## Density, volume per atom and density of states near the Fermi level calculated for crystals of space group P6/mmm

For 6 crystals of space group P6/mmm we calculated the density, volume per atom and density of states near the Fermi level with BLYP, using VASP 6.6.1. The results are collected in the table below. It should be borne in mind that the mean atomic mass is determined by the formula and not by the calculations.

```
crystal  mean atomic mass (u)  density (g/cm³)  volume per atom (Å³)  DOS within 0.2 eV of the Fermi level (states/eV per atom)
WB2                     68.49             12.3                  9.23                                                        0.5
TaB2                    67.52             11.8                  9.54                                                        0.4
MoB2                    39.19              7.1                  9.14                                                        0.5
MnB2                    25.52              5.4                  7.84                                                        0.4
YB2                     36.84              4.9                 12.44                                                        0.3
MgB2                    15.31              2.6                  9.74                                                        0.2
```

The largest volume per atom in the table is that of YB2 (12.44 Å³), and the smallest is that of MnB2 (7.84 Å³). The volume per atom broadly decreases as the density of states near the Fermi level increases across the table. This tendency is not without exceptions. WB2 has a higher density of states near the Fermi level than MnB2 (0.5 states/eV per atom against 0.4 states/eV per atom), yet its volume per atom is larger (9.23 Å³ against 7.84 Å³).